The table below lists the band gap and ionisation energy of 11 films with (010) faces that contain phosphorus, as calculated with r2SCAN in GPAW. Structural relaxation had been carried out in advance with PBEsol, and the resulting geometries were used as given.

| crystal | crystal structure | film | band gap (eV) | ionisation energy (eV) |
|---|---|---|---|---|
| AlGaBP3(010) | Imm2 | 7.2 Å | 0.44 | 5.242 |
| Ga4InAs2P3(010) | Cm | 5.9 Å | 0.57 | 5.404 |
| Ga3AsP2(010) | Cm | 17.5 Å | 1.27 | 5.415 |
| AlGa2As2P(010) | Imm2 | 17.8 Å | 1.19 | 5.448 |
| AlGa3As2P2(010) | Cm | 9.8 Å | 1.14 | 5.494 |
| Ga2InP3(010) | Imm2 | 11.8 Å | 1.15 | 5.553 |
| AlGa2AsP2(010) | Imm2 | 7.8 Å | 1.41 | 5.599 |
| Al2Ga3AsP4(010) | Cm | 5.8 Å | 0.64 | 5.688 |
| Al2GaP3(010) | Imm2 | 17.4 Å | 1.46 | 5.817 |
| Al2GaInP4(010) | Cm | 7.9 Å | 1.67 | 5.823 |
| Al2GaIn2P5(010) | Cm | 4.0 Å | 2.27 | 5.924 |

The highest ionisation energy in the table belongs to Al2GaIn2P5(010) (5.924 eV), the lowest to AlGaBP3(010) (5.242 eV). Crystals with a larger band gap tend to have a higher ionisation energy as well, although the relation is not strict. One departure from the trend concerns Ga3AsP2(010) and Al2Ga3AsP4(010). With a band gap of 1.27 eV, Ga3AsP2(010) lies above Al2Ga3AsP4(010) at 0.64 eV, but its ionisation energy, 5.415 eV, is lower than that of Al2Ga3AsP4(010), 5.688 eV.